Below are the elastic constant C13, density, bulk modulus and shear modulus of 15 crystals that contain barium, each calculated with PBEsol using VASP.

| crystal | structure | C13 (GPa) | density (g/cm³) | bulk modulus (GPa) | shear modulus (GPa) |
|---|---|---|---|---|---|
| BaHgF4 | R-3m | 66 | 6.790 | 77 | 8 |
| BaAsH | R3m | 22 | 4.725 | 33 | 18 |
| BaAg2S2 | P-3m1 | 43 | 6.016 | 62 | 20 |
| BaLi4N2 | I4_1/amd | 24 | 3.114 | 52 | 21 |
| BaSrPCl | P4/mmm | 10 | 3.956 | 40 | 23 |
| BaZnC2O6 | R-3m | 49 | 4.421 | 85 | 28 |
| BaCaLi2Sb2 | P-3m1 | 19 | 4.457 | 37 | 29 |
| BaNi2AsP | I4mm | 66 | 6.421 | 78 | 35 |
| BaCuAs | P-6m2 | 29 | 6.329 | 59 | 37 |
| BaSnO3 | R-3 | 60 | 6.236 | 101 | 37 |
| BaAlSiH | P3m1 | 27 | 3.916 | 53 | 41 |
| BaTi2SnO6 | P4/mmm | 117 | 6.061 | 185 | 97 |
| Ba2HfNbO6 | P4/mmm | 95 | 7.628 | 179 | 101 |
| BaCaTi2O6 | P4/mmm | 104 | 5.109 | 182 | 103 |
| Ba2TaVO6 | P4/mmm | 87 | 7.667 | 167 | 107 |

- As a rule, the bulk modulus is higher where the shear modulus is higher, with some exceptions.
- Compare BaCaLi2Sb2 with BaHgF4: BaCaLi2Sb2 has the higher shear modulus (29 GPa versus 8 GPa), but a bulk modulus (37 GPa) that is lower than that of BaHgF4 (77 GPa).
- I find another exception in BaAlSiH and BaZnC2O6: BaAlSiH has the higher shear modulus of the two (41 GPa versus 28 GPa) and still shows a lower bulk modulus (53 GPa versus 85 GPa).